Calculated distance to the site's neighbours, change in volume per atom and substitution energy in arsenic-doped crystals

Calculated distance to the site's neighbours, change in volume per atom and substitution energy are given here for 14 arsenic-doped crystals. The method is PET-OMat-S, and the program is UPET 0.3.1.

<table>
<tr><th>crystal</th><th>crystal structure</th><th>defect</th><th>mean distance to neighbours (Å)</th><th>change in volume (%)</th><th>substitution energy (eV)</th></tr>
<tr><td>Ge2TeSe</td><td>R3m</td><td>As-doped, cell of 28 atoms</td><td>2.84</td><td>-1.9</td><td>0.4</td></tr>
<tr><td>Si3GeC2</td><td>Pm</td><td>As-doped, cell of 24 atoms</td><td>2.32</td><td>0.3</td><td>0.0</td></tr>
<tr><td>Fe3Sn</td><td>Fm-3m</td><td>As-doped, cell of 32 atoms</td><td>2.44</td><td>-1.7</td><td>-0.6</td></tr>
<tr><td>Mg2InSbN4</td><td>Pmn2_1</td><td>As-doped, cell of 32 atoms</td><td>1.85</td><td>-2.0</td><td>-0.4</td></tr>
<tr><td>NiCN2</td><td>Cmcm</td><td>As-doped, cell of 32 atoms</td><td>1.78</td><td>4.8</td><td>2.7</td></tr>
<tr><td>Ga3InP4</td><td>R3m</td><td>As-doped, cell of 32 atoms</td><td>2.53</td><td>0.8</td><td>0.3</td></tr>
<tr><td>ZrN</td><td>rock salt</td><td>As-doped, cell of 32 atoms</td><td>2.51</td><td>4.4</td><td>4.5</td></tr>
<tr><td>AlGa2PN2</td><td>Cm</td><td>As-doped, cell of 36 atoms</td><td>2.33</td><td>0.8</td><td>0.7</td></tr>
<tr><td>Cs2Na2TeS</td><td>P4mm</td><td>As-doped, cell of 24 atoms</td><td>3.08</td><td>2.1</td><td>2.5</td></tr>
<tr><td>Pb2TeSe</td><td>P-1</td><td>As-doped, cell of 32 atoms</td><td>3.03</td><td>-0.3</td><td>1.3</td></tr>
<tr><td>Zn3HgS4</td><td>Pm</td><td>As-doped, +2% biaxial strain in the (010) plane, cell of 32 atoms</td><td>2.41</td><td>0.8</td><td>2.0</td></tr>
<tr><td>GeSiC2</td><td>P-4m2</td><td>As-doped, cell of 32 atoms</td><td>2.23</td><td>4.7</td><td>2.6</td></tr>
<tr><td>Ag4SeS</td><td>Amm2</td><td>As-doped, cell of 24 atoms</td><td>2.58</td><td>0.8</td><td>1.2</td></tr>
<tr><td>In4CuAg3Te8</td><td>P-4</td><td>As-doped, cell of 32 atoms</td><td>2.57</td><td>-1.5</td><td>0.8</td></tr>
</table>

A higher substitution energy mostly goes with a larger change in volume per atom. This is a tendency, not a strict rule. The tendency fails for As-doped Pb2TeSe and As-doped Ga3InP4. The substitution energy is 1.3 eV for As-doped Pb2TeSe and 0.3 eV for As-doped Ga3InP4. The change in volume per atom is -0.3 % for As-doped Pb2TeSe and 0.8 % for As-doped Ga3InP4, so that of As-doped Pb2TeSe is smaller. As-doped Ge2TeSe and As-doped Si3GeC2 form another exception. As-doped Ge2TeSe has the higher substitution energy of the two, at 0.4 eV against 0.0 eV. Its change in volume per atom, however, is smaller than that of As-doped Si3GeC2, at -1.9 % against 0.3 %.